The table below lists the volume per atom, formation energy and density of 10 crystals that contain antimony. I calculated all values with PBE in SIESTA.

| crystal | structure | volume per atom (Å³) | formation energy (eV/atom) | density (g/cm³) |
|---|---|---|---|---|
| Au5Sb | R32 | 19.0 | 0.0629 | 16.1 |
| Ni6Bi5Sb | R32 | 19.7 | 0.0505 | 10.7 |
| ZnInNiSb | P3m1 | 19.8 | -0.0701 | 7.6 |
| GeSb2Te4 | I-4m2 | 33.1 | 0.0023 | 5.9 |
| GaInSb2 | P3m1 | 33.7 | -0.1238 | 5.3 |
| In3Sb2P | P3m1 | 33.5 | -0.1216 | 5.1 |
| ScTiSb2O6 | Pmm2 | 14.1 | -2.1451 | 5.1 |
| SrIn2SbP | P6_3mc | 31.2 | -0.5402 | 5.0 |
| AlIn4SbAs6 | C222 | 29.9 | -0.1649 | 4.9 |
| CaIn2SbP | P6_3mc | 29.4 | -0.4914 | 4.8 |

On the whole, the formation energy is higher where the density is higher, though not in every case. Compare ScTiSb2O6 with AlIn4SbAs6. Although ScTiSb2O6 has the higher density, 5.1 g/cm³ against 4.9 g/cm³, its formation energy of -2.1451 eV/atom is lower than that of AlIn4SbAs6, -0.1649 eV/atom. The formation energy ranges from -2.1451 eV/atom for ScTiSb2O6 to 0.0629 eV/atom for Au5Sb.